Calculations with MACE-MPA-0 in MACE gave the mean nearest-neighbour distance and surface energy of 10 films that contain lanthanum. The table shows the results.

```
crystal        crystal structure    film  mean nearest-neighbour distance (Å)  surface energy (J/m²)
La3Ga(111)            Cu3Au type  11.4 Å                               3.2301                    0.7
LaSe(001)              rock salt  18.3 Å                               2.9962                    0.5
La2InNi2(100)             P4/mbm  11.3 Å                               2.7163                    0.9
La4Se3N2(100)               Pnnm  14.4 Å                               2.5484                    0.9
LaFe2Ge2(100)             I4/mmm  10.2 Å                               2.5073                    1.3
LaAgSO(100)               P4/nmm   8.2 Å                               2.4020                    0.8
LaCuSO(100)               P4/nmm   8.0 Å                               2.2827                    0.7
SrLaGaO4(100)               I4mm   7.7 Å                               2.1081                    0.9
LaTaO4(100)                I-4m2   6.0 Å                               2.0132                    0.7
LaCuO3(11-20)               R-3c   8.2 Å                               1.9903                    0.8
```

La3Ga(111) has the largest mean nearest-neighbour distance in the table, 3.2301 Å. LaCuO3(11-20) has the smallest, 1.9903 Å. Knowing the mean nearest-neighbour distance of a crystal here says little about its surface energy.